This entry collects volume per atom, bulk modulus and density of 8 crystals of space group P-6m2 that contain selenium, each obtained with rev-vdW-DF2 in VASP.

| crystal | volume per atom (Å³) | bulk modulus (GPa) | density (g/cm³) |
|---|---|---|---|
| WMoSe2S2 | 19.2 | 54.34 | 7.2 |
| WMoSe4 | 20.6 | 49.98 | 8.0 |
| CrWSe4 | 19.7 | 49.11 | 7.7 |
| CrMoSe4 | 19.7 | 48.14 | 6.5 |
| WMoTe2Se2 | 22.9 | 45.60 | 8.4 |
| MoTeSe | 22.8 | 45.26 | 7.3 |
| WMo3Te6Se2 | 24.1 | 42.15 | 8.0 |
| WSnSe4 | 23.1 | 38.09 | 7.4 |

The bulk moduli span 38.09 GPa (WSnSe4) to 54.34 GPa (WMoSe2S2). In general, the bulk modulus is lower where the volume per atom is larger. Compare WMoSe4 with CrMoSe4: the volume per atom is 20.6 Å³ against 19.7 Å³, while the bulk modulus is 49.98 GPa against 48.14 GPa, so the bulk modulus of WMoSe4 is higher despite its larger volume per atom.